For 8 crystals of three elements, I ran PBEsol calculations in GPAW and collected the maximum atomic spin moment and mean nearest-neighbour distance in the table below.

| crystal | structure | max. spin moment of an atom (μB) | mean nearest-neighbour distance (Å) |
|---|---|---|---|
| CoCu9Pt2 | P4/mmm | 1.44 | 2.54 |
| RuPbO3 | cubic perovskite | 0.82 | 2.12 |
| LaMnSi | P4/nmm | 1.81 | 2.60 |
| GaCo4Ni3 | P4/mmm | 1.57 | 2.45 |
| CoCuF8 | C2 | 1.15 | 1.76 |
| Mn2CdCo | F-43m | 3.13 | 2.60 |
| BaFe2Se4 | I4/m | 0.61 | 2.41 |
| CoMoB | P-62m | 0.15 | 2.22 |

There is a tendency for the maximum atomic spin moment to be larger where the mean nearest-neighbour distance is larger. BaFe2Se4 and CoCuF8 go against this: the mean nearest-neighbour distance of BaFe2Se4 is larger (2.41 Å against 1.76 Å), yet its maximum atomic spin moment is smaller (0.61 μB against 1.15 μB).